## Effective hole mass and minimum direct gap computed for crystals that contain tin

For 10 crystals that contain tin, the table reports effective hole mass and minimum direct gap as obtained from calculations with LDA. These calculations were carried out in GPAW 26.7.0 with local orbitals. The crystal structures were relaxed beforehand with r2SCAN+rVV10. The mean atomic mass is included for reference. It is obtained from the formula rather than computed.

```
crystal      structure  mean atomic mass (u)  hole mass (mₑ)  minimum direct gap (eV)
SnPS3              R-3                    49             0.6                    1.585
CdSnO2          P4/nmm                    66             0.7                    1.198
Sn4Se3S             Pm                    93             0.4                    0.877
GeSnSe2             Pm                    87             0.3                    0.854
Sn4TeSe2S           Pm                    99             0.9                    0.770
Sn8Te3Se4S          Pm                   105             0.4                    0.707
Ge3SnTeSe3          Pm                    88             0.4                    0.620
SnPbSeS           Amm2                   109             0.1                    0.608
Ge2Sn2Te3Se         Pm                   106             0.3                    0.492
Sn4Te2SeS           Pm                   105             0.2                    0.329
```

Where the minimum direct gap is larger, the mean atomic mass is usually lower. Sn4TeSe2S runs against this tendency when compared with Ge3SnTeSe3. Its minimum direct gap is larger, with 0.770 eV as opposed to 0.620 eV. Its mean atomic mass, however, is higher, with 99 u as opposed to 88 u. A mean minimum direct gap of 0.584 eV is found for the 5 crystals that contain tellurium. The other crystals give a mean of 1.024 eV.